**A table of crystals of two elements with their density and volume per atom**

Let us work through a set of 10 crystals of two elements. Their density and volume per atom were calculated with ABINIT at the PW91 level and are listed below. The mean atomic mass listed here follows from the formula and does not depend on the calculations.

```
crystal              mean atomic mass (u)  density (g/cm³)  volume per atom (Å³)
SiC (wurtzite)                      20.05             3.18                  10.5
YSi (Cmcm)                          58.50             4.47                  21.7
TiTe2 (CdI2 type)                  101.02             6.04                  27.8
TiP (zinc blende)                   39.42             3.06                  21.4
WSi2 (I4/mmm)                       80.00             9.68                  13.7
Li2S (antifluorite)                 15.31             1.66                  15.3
CaSi2 (R-3m)                        32.08             2.37                  22.4
GaAs (Pmm2)                         72.32             6.04                  19.9
TiAl3 (I4/mmm)                      32.20             3.35                  16.0
InTe (CsCl type)                   121.21             6.88                  29.3
```

If we sort by density, WSi2 comes out on top with 9.68 g/cm³ and Li2S ends up last with 1.66 g/cm³. Now compare density with mean atomic mass. On the whole, the crystals with a higher density are also the ones whose mean atomic mass is higher. A departure from this is found for SiC and TiP. Although the density of SiC is higher (3.18 g/cm³ versus 3.06 g/cm³), its mean atomic mass is lower (20.05 u versus 39.42 u). Although its atoms are heavier, TiP is the less dense of the two, because they take up more room: 21.4 Å³ per atom against 10.5 Å³ for SiC.